**Density, mean nearest-neighbour distance and formation energy for a set of crystals of space group Pm that contain selenium**

For 10 crystals of space group Pm that contain selenium, the table gives the density, mean nearest-neighbour distance and formation energy as obtained from PBE+D3(BJ) calculations carried out with GPAW. No calculation enters the mean atomic mass. It follows from the formula of each crystal.

\begin{tabular}{lrrrr}
\hline
crystal & density (g/cm³) & mean nearest-neighbour distance (Å) & formation energy (eV/atom) & mean atomic mass (u) \\
\hline
Nb2W2Te3Se5 & 8.3 & 2.6080 & -0.52 & 111 \\
WMoSe2S2 & 7.5 & 2.4432 & -0.80 & 84 \\
Mo4Te7Se & 8.0 & 2.6773 & -0.28 & 113 \\
Bi2SbAsTe5Se & 7.3 & 2.9500 & -0.15 & 133 \\
Ga2Sb2TeSe4S & 5.9 & 2.6212 & -0.33 & 86 \\
NbVW2SeS7 & 6.4 & 2.4024 & -0.96 & 68 \\
Sb4TeSe3S2 & 5.8 & 2.7673 & -0.27 & 92 \\
GaSbSe2S & 5.2 & 2.5001 & -0.40 & 76 \\
WMoTeSe2S & 8.1 & 2.5185 & -0.58 & 100 \\
Nb2SeS3 & 5.2 & 2.4752 & -1.10 & 60 \\
\hline
\end{tabular}

Of the crystals listed, Bi2SbAsTe5Se has the largest mean nearest-neighbour distance, 2.9500 Å, and NbVW2SeS7 the smallest, 2.4024 Å. Crystals with a larger mean nearest-neighbour distance tend to have a higher formation energy as well, although the trend is not without exceptions. The trend does not hold for Nb2W2Te3Se5 and GaSbSe2S. With 2.6080 Å, Nb2W2Te3Se5 has the larger mean nearest-neighbour distance (against 2.5001 Å for GaSbSe2S), but its formation energy is lower: −0.52 eV/atom against −0.40 eV/atom.